**Calculated c-axis Drude plasma energy and maximum atomic spin moment for crystals of space group R-3m**

Below are 9 crystals of space group R-3m. Their c-axis Drude plasma energy and maximum atomic spin moment come from PBEsol calculations carried out in VASP 6.6.1. The mean atomic mass needs no calculation beyond the formula itself.

```
crystal  c-axis Drude plasma energy (eV)  mean atomic mass (u)  max. spin moment of an atom (μB)
VAgTe2                             1.880                   104                             2.022
CoNiPt2                            4.791                   127                             1.878
CoNi2Ru                            4.878                    69                             1.681
FeNi2Au                            5.240                    93                             2.709
FePd                               5.484                    81                             2.864
CoNi2Cu                            5.830                    60                             1.666
Co3Rh                              6.048                    70                             1.740
NiCu3                              6.056                    62                             0.148
Al3Co2                             6.701                    40                             0.573
```

- The c-axis Drude plasma energy ranges from 1.880 eV for VAgTe2 to 6.701 eV for Al3Co2.
- Comparing any two crystals, the one with the higher mean atomic mass usually has the lower c-axis Drude plasma energy.
- The tendency does not hold for FePd and CoNi2Ru. Although FePd has the higher mean atomic mass, 81 u compared with 69 u, its c-axis Drude plasma energy of 5.484 eV is higher than the 4.878 eV of CoNi2Ru.